# Worked example: Debye temperature, shear modulus and elastic constant C11 of crystals that contain silicon

Using DFTB+ with non-SCC DFTB, Debye temperature, shear modulus and elastic constant C11 were computed for 8 crystals that contain silicon, and these values make up the table below.

```
crystal            elastic Debye temperature (K)  shear modulus (GPa)  C11 (GPa)
SiO2 (rutile)                            1309.27                  266     557.45
SiC (wurtzite)                           1146.11                  187     464.71
SiC (P6_3mc)                             1145.18                  186     461.44
SiC (R3m)                                1144.77                  186     462.00
SiC (zinc blende)                        1143.86                  186     394.12
Si3N4 (P6_3/m)                            884.51                  106     457.51
SiO2 (P3_121)                             505.34                   35      73.92
SiO2 (P3_221)                             502.43                   35      73.52
```

Debye temperature and shear modulus tend to move together here, a higher Debye temperature mostly coming with a higher shear modulus. Among the crystals, 4 contain carbon. Their mean Debye temperature is 1144.98 K, while that of the others is 800.39 K. At the top of the range stands SiO2 (rutile), with a Debye temperature of 1309.27 K. At the bottom stands SiO2 (P3_221), with 502.43 K.